Computed volume per atom, lattice parameter c, density and band gap for crystals of space group P6_3/mmc

The table below holds the volume per atom, lattice parameter c, density and band gap of 7 crystals of space group P6_3/mmc, obtained from HSE06+D3 calculations performed in VASP 6.6.1.

| crystal | volume per atom (Å³) | c (Å) | density (g/cm³) | band gap (eV) |
|---|---|---|---|---|
| MoS2 | 17.64 | 12.436 | 5.024 | 1.555 |
| WS2 | 17.95 | 12.582 | 7.648 | 1.666 |
| MoSe2 | 20.11 | 13.084 | 6.988 | 1.433 |
| GaS | 21.97 | 15.802 | 3.846 | 2.549 |
| AlS | 22.05 | 16.190 | 2.223 | 2.466 |
| GaSe | 25.03 | 16.375 | 4.932 | 1.950 |
| InS | 26.85 | 16.540 | 4.542 | 1.776 |

With 16.540 Å, InS shows the largest lattice parameter c. MoS2 shows the smallest, with 12.436 Å. Ranked by volume per atom, the crystals fall in the same sequence as ranked by lattice parameter c. Along the series AlS 16.190 Å, GaS 15.802 Å, InS 16.540 Å, where one element moves down its group, the lattice parameter c does not change monotonically.